**Ionisation energy, minimum direct gap and electron affinity for a set of films with (110) faces**

Below are ionisation energy, minimum direct gap and electron affinity for 10 films with (110) faces, as obtained from calculations with LAK in VASP 6.6.1. Relaxation of the structures had been done separately with r2SCAN.

```
crystal        crystal structure    film  ionisation energy (eV)  minimum direct gap (eV)  electron affinity (eV)
SnSeS(110)                  Imma   8.0 Å                    6.09                      1.2                    4.89
BAs(110)             zinc blende  15.2 Å                    5.37                      1.9                    4.64
BSi2As(110)                I-42d   3.6 Å                    4.90                      0.8                    4.46
GaP(110)             zinc blende   9.6 Å                    5.73                      2.2                    4.15
Nb2O5(110)                  C2/m   3.7 Å                    7.09                      3.1                    4.08
CaC2(110)                 I4/mmm  10.8 Å                    5.26                      2.3                    3.24
Ba2YNbO6(110)              Fm-3m  12.0 Å                    5.46                      2.7                    2.78
SrCaTe2(110)              P4/mmm  16.2 Å                    4.79                      2.3                    2.49
SrSe(110)              rock salt  11.0 Å                    4.27                      2.1                    2.15
RbNaF2(110)               P4/mmm  13.2 Å                    5.95                      5.2                    0.73
```

Where the electron affinity is larger, the minimum direct gap is usually smaller. Nb2O5(110) and SrSe(110) do not follow this tendency. Nb2O5(110) has the larger electron affinity (4.08 eV against 2.15 eV), but its minimum direct gap is larger (3.1 eV against 2.1 eV). The largest electron affinity in the table belongs to SnSeS(110) (4.89 eV), the smallest to RbNaF2(110) (0.73 eV).